Table of density of states near the Fermi level and maximum atomic spin moment for crystals that contain titanium

Calculations with r2SCAN in VASP 6.6.1 provided the density of states near the Fermi level and maximum atomic spin moment of the 10 crystals that contain titanium listed here. Before these calculations, all structures had been relaxed with PBE. Only the chemical formula is needed for the mean atomic mass, so it is not a result of the calculations.

\begin{tabular}{lrrrr}
\hline
crystal & structure & DOS within 0.2 eV of the Fermi level (states/eV per atom) & mean atomic mass (u) & max. spin moment of an atom (μB) \\
\hline
TiN & WC type & 0.43 & 30.94 & 0.66 \\
TiTaO4 & I-4m2 & 0.44 & 48.80 & 0.68 \\
TiMoCN & P3m1 & 0.34 & 42.46 & 0.73 \\
TiAlCo2 & P4/mmm & 0.31 & 48.18 & 0.88 \\
LaTiAl2O6 & P-3m1 & 0.35 & 33.67 & 0.94 \\
CeTi2Ge2Sb & P4mm & 1.08 & 83.81 & 1.03 \\
BaTi3O6 & P4/mmm & 0.27 & 37.69 & 1.65 \\
TiCo2Mo & Heusler & 0.59 & 65.42 & 1.65 \\
TiFeAs & P-62m & 0.48 & 59.54 & 1.91 \\
La2TiMnO6 & P4/mmm & 0.30 & 47.66 & 3.80 \\
\hline
\end{tabular}

Of the crystals listed, CeTi2Ge2Sb has the highest density of states near the Fermi level (1.08 states/eV per atom) and BaTi3O6 the lowest (0.27 states/eV per atom). In general, the mean atomic mass is higher where the density of states near the Fermi level is higher. TiN and La2TiMnO6 run against this tendency. The density of states near the Fermi level is 0.43 states/eV per atom for TiN and 0.30 states/eV per atom for La2TiMnO6, but the mean atomic mass of TiN, 30.94 u, is lower than that of La2TiMnO6, 47.66 u.